**Crystals of space group P-4m2 that contain nitrogen: calculated density, lattice parameter a and band gap**

Calculated values of density, lattice parameter a and band gap are reported here for 6 crystals of space group P-4m2 that contain nitrogen. They were obtained with GPAW at the LDA level. We note that the mean atomic mass follows from the composition and was not computed.

```json
[
  {"crystal": "Ga2SbN", "density (g/cm³)": 6.21, "a (Å)": 3.62, "mean atomic mass (u)": 68.80, "band gap (eV)": 0.000},
  {"crystal": "Cu2NF", "density (g/cm³)": 6.07, "a (Å)": 2.82, "mean atomic mass (u)": 40.02, "band gap (eV)": 0.000},
  {"crystal": "InBN2", "density (g/cm³)": 6.63, "a (Å)": 2.89, "mean atomic mass (u)": 38.41, "band gap (eV)": 0.947},
  {"crystal": "GaBN2", "density (g/cm³)": 5.38, "a (Å)": 2.81, "mean atomic mass (u)": 27.14, "band gap (eV)": 2.971},
  {"crystal": "ScAlN2", "density (g/cm³)": 3.47, "a (Å)": 3.22, "mean atomic mass (u)": 24.99, "band gap (eV)": 2.052},
  {"crystal": "AlBN2", "density (g/cm³)": 3.46, "a (Å)": 2.77, "mean atomic mass (u)": 16.45, "band gap (eV)": 2.974}
]
```

The band gap and the mean atomic mass are inversely correlated in this set: a larger band gap is mostly accompanied by a lower mean atomic mass. GaBN2 and ScAlN2 depart from this trend: GaBN2 has the larger band gap (2.971 eV against 2.052 eV), yet its mean atomic mass is higher (27.14 u against 24.99 u). In the series AlBN2 2.974 eV, GaBN2 2.971 eV, InBN2 0.947 eV, only one element is replaced by the next heavier member of its group, and the band gap diminishes with every substitution.

The band gaps reported here, obtained with LDA, are likely to be somewhat smaller than the measured values.